A table of distance to the site's neighbours and change in volume per atom for point defects in crystals that contain phosphorus

I calculated the distance to the site's neighbours and change in volume per atom of 9 point defects in crystals that contain phosphorus with PBEsol, using VASP 6.6.1, and the values are collected below.

| crystal | crystal structure | defect | mean distance to neighbours (Å) | change in volume (%) |
|---|---|---|---|---|
| SnP | rock salt | Bi-doped, cell of 32 atoms | 2.82 | 0.903 |
| AlInSbP | P3m1 | Pb-doped, cell of 36 atoms | 2.82 | 2.023 |
| AlIn6As5P2 | Cm | 16.7% Pb | 2.76 | 3.178 |
| AlTlAsP | Pmm2 | Sn-doped, cell of 32 atoms | 2.69 | 2.234 |
| Al2Ga3As2P3 | R3m | In-doped, cell of 30 atoms | 2.57 | 1.551 |
| Al3GaP4 | Pmn2_1 | 8.33% Sn | 2.56 | 1.507 |
| Al3In2AsP4 | Imm2 | Hf-doped, cell of 30 atoms | 2.52 | -0.147 |
| Al4SbAs2P | R3m | Si-doped, cell of 32 atoms | 2.42 | -1.878 |
| Au2P3 | C2/m | C-doped, cell of 30 atoms | 1.80 | -2.469 |

Most crystals with a larger change in volume per atom also have a larger distance to the site's neighbours. Compared with Bi-doped SnP, Sn-doped AlTlAsP has a larger change in volume per atom (2.234 % against 0.903 %) and still a distance to the site's neighbours that is smaller (2.69 Å against 2.82 Å). Of all entries, AlIn6As5P2 with 16.7% Pb shows the largest change in volume per atom, at 3.178 %, while the smallest change in volume per atom belongs to C-doped Au2P3, at -2.469 %.